This data set holds 17 crystals that contain zinc with their density, minimum optical phonon frequency and maximum zone-centre phonon frequency without LO shift, all calculated with PET-OMAD-S using UPET 0.3.1.

| crystal | structure | density (g/cm³) | min. optical phonon at Γ (cm⁻¹) | max. phonon at Γ, no LO shift (cm⁻¹) |
|---|---|---|---|---|
| ZnTeO4 | F-43m | 2.62 | -126.49 | 856.5 |
| Sc2Zn2P2C | P-6m2 | 4.22 | 96.09 | 718.7 |
| ScZnAlO4 | R3m | 4.44 | 104.67 | 685.0 |
| K4ZnP2 | R-3m | 2.03 | 49.73 | 416.0 |
| LiZn2InSe4 | I-42m | 4.94 | 64.83 | 388.8 |
| Zn2Al5Cu3 | Cm | 5.22 | 86.42 | 369.4 |
| Mg2Zn2Te3S | Pm | 4.42 | 32.65 | 312.7 |
| ZnHg2SeS2 | I-4m2 | 6.99 | 18.01 | 277.1 |
| CaZn2BiSb | Pmmm | 5.92 | -75.51 | 262.3 |
| ZnCdAsI | R3m | 5.18 | 36.94 | 258.5 |
| ZnHgAsBr | R3m | 6.51 | 15.18 | 250.9 |
| ZnSnAs2 | I-42d | 5.53 | 58.09 | 240.1 |
| ZnHg3Se4 | P3m1 | 7.52 | 17.45 | 212.1 |
| TaZnSb2 | R3m | 7.05 | 13.94 | 207.5 |
| Zn3HgTe4 | P3m1 | 6.36 | 21.32 | 191.6 |
| YZnPb | half-Heusler | 8.13 | 112.18 | 172.5 |
| ZnInGe | half-Heusler | 6.33 | 83.43 | 134.0 |

Where the maximum zone-centre phonon frequency without LO shift was higher, the density was mostly lower. Not every pair followed it. ZnHg2SeS2 had a higher maximum zone-centre phonon frequency without LO shift than ZnSnAs2 (277.1 cm⁻¹ against 240.1 cm⁻¹), but a density of 6.99 g/cm³, which was higher than the 5.53 g/cm³ of ZnSnAs2. The mean density was 6.84 g/cm³ for the 4 crystals that contain mercury and 5.08 g/cm³ for the rest. YZnPb came out with the highest density (8.13 g/cm³), while K4ZnP2 had the lowest (2.03 g/cm³). In the phonon table, imaginary frequencies were written with a negative sign, and any such entry showed that the structure was unstable in this form.